The table below lists the mean nearest-neighbour distance and density of 8 crystals that contain lead. I calculated all values with PBEsol in the unnamed plane-wave code.

| crystal | mean nearest-neighbour distance (Å) | density (g/cm³) |
|---|---|---|
| HfIn2PbO4 (P-3m1) | 2.139 | 6.9 |
| CdPbS2 (P4/mmm) | 2.831 | 7.0 |
| Sr2RuPbO6 (I4/m) | 2.104 | 7.0 |
| BaMnPb2 (I4/mmm) | 3.054 | 8.1 |
| ZrNb2Pb3O9 (Cm) | 2.132 | 8.5 |
| Sn2Pb (P2) | 3.063 | 8.7 |
| GaPb2SbO6 (P4/mmm) | 2.107 | 9.3 |
| NiCu2Pb (Heusler) | 2.644 | 11.5 |

If I sort the crystals by density, the mean nearest-neighbour distances show no clear pattern along the list.